Calculated band gaps of crystals of space group P3m1 that contain sulfur

The band gaps in this table belong to 8 crystals of space group P3m1 that contain sulfur and result from calculations with WC in Elk 10.4.9. The structures come from an earlier relaxation with PBE, not with the method used here. Unlike the other columns, the mean atomic mass comes from the chemical formula, not from a calculation.

\begin{tabular}{lrr}
\hline
crystal & mean atomic mass (u) & band gap (eV) \\
\hline
CdHgSeS & 106 & 0.00 \\
CdZnS2 & 60 & 1.15 \\
MgCdS2 & 50 & 1.76 \\
ZnCdSeS & 72 & 0.44 \\
Cd2HgS3 & 87 & 0.22 \\
Cd2SeS & 84 & 0.52 \\
MgCdSeS & 62 & 1.48 \\
Cd2HgSeS2 & 95 & 0.00 \\
\hline
\end{tabular}

Split the table into the 3 crystals that contain mercury and the rest. The mean band gap is 0.07 eV in the first group and 1.07 eV in the second. You can see a tendency for the band gap to be smaller where the mean atomic mass is higher. Cd2SeS and ZnCdSeS go against the tendency. The mean atomic mass of Cd2SeS is higher (84 u, compared with 72 u), and still its band gap is larger: 0.52 eV compared with 0.44 eV.